Here are 9 crystals of space group P2/c that contain silicon, and for each one we've got the lattice parameter a and density, computed with PBEsol using GPAW 26.7.0.

```
crystal   a (Å)  density (g/cm³)
HfWSi4    4.782            9.020
SrCaSi4   6.117            3.128
ZrTiSi4   4.874            4.616
HfTiSi4   4.851            6.299
TiMoSi4   5.904            5.234
TiTaSi4   4.765            6.699
Ti2Si3Ge  4.819            4.904
TiSiGe    4.873            5.606
ZrHfSi4   4.970            6.603
```

Density and lattice parameter a mostly pull in opposite directions in this table. It doesn't hold for ZrHfSi4 compared with Ti2Si3Ge. Its density is higher (6.603 g/cm³ against 4.904 g/cm³), yet its lattice parameter a, at 4.970 Å, is larger than that of Ti2Si3Ge, at 4.819 Å.